The outward shift of the neighbours, maximum gap near the Fermi level and maximum shift of a host atom of point defects in crystals that contain boron

This table covers 14 point defects in crystals that contain boron. The outward shift of the neighbours, maximum gap near the Fermi level and maximum shift of a host atom shown for each were computed with r2SCAN, and the runs were done in VASP.

| crystal | crystal structure | defect | mean outward shift of neighbours (Å) | max. gap near the Fermi level (eV) | max. shift of a host atom (Å) |
|---|---|---|---|---|---|
| Al2BP3 | P3m1 | B vacancy, cell of 23 atoms | 0.3 | 0.6 | 0.78 |
| BPO4 | I-4 | P-on-B antisite, cell of 30 atoms | 0.1 | 4.2 | 0.68 |
| B3BiO6 | C2 | O vacancy (site 3 of 3), cell of 29 atoms | -0.3 | 3.2 | 0.43 |
| AlBP2 | P3m1 | B-on-Al antisite (site 1 of 3), cell of 48 atoms | -0.2 | 0.8 | 0.40 |
| B3AsP2 | Pmm2 | As-on-B antisite (site 3 of 4), cell of 24 atoms | 0.3 | 0.2 | 0.39 |
| B6PN5 | R3 | P-on-B antisite (site 1 of 4), cell of 48 atoms | 0.3 | 1.8 | 0.28 |
| GaB5As6 | Pmm2 | B-on-As antisite (site 3 of 4), cell of 24 atoms | -0.2 | 0.5 | 0.26 |
| B2PN | P-4m2 | P-on-N antisite, cell of 32 atoms | 0.3 | 0.8 | 0.25 |
| GaBN2 | P3m1 | B-on-Ga antisite, cell of 36 atoms | -0.2 | 3.8 | 0.22 |
| AlBN2 | R3m | Al-on-B antisite, cell of 28 atoms | 0.2 | 3.7 | 0.20 |
| B | R-3m | B vacancy (7-fold site), cell of 47 atoms | 0.0 | 0.8 | 0.16 |
| B2AsP | P-4m2 | B vacancy, cell of 31 atoms | 0.0 | 0.6 | 0.10 |
| BP | wurtzite | B vacancy, cell of 35 atoms | 0.0 | 0.6 | 0.04 |
| AlGaBAs3 | P3m1 | Al-on-Ga antisite, cell of 24 atoms | 0.0 | 0.6 | 0.00 |

Across the table, the maximum shift of a host atom does not follow the maximum gap near the Fermi level in any obvious way. Of all the crystals listed, the P-on-B antisite in BPO4 has the largest maximum gap near the Fermi level (4.2 eV) and the As-on-B antisite in B3AsP2 the smallest (0.2 eV). The 4 crystals that contain arsenic have a mean maximum gap near the Fermi level of 0.5 eV, and the others one of 2.0 eV.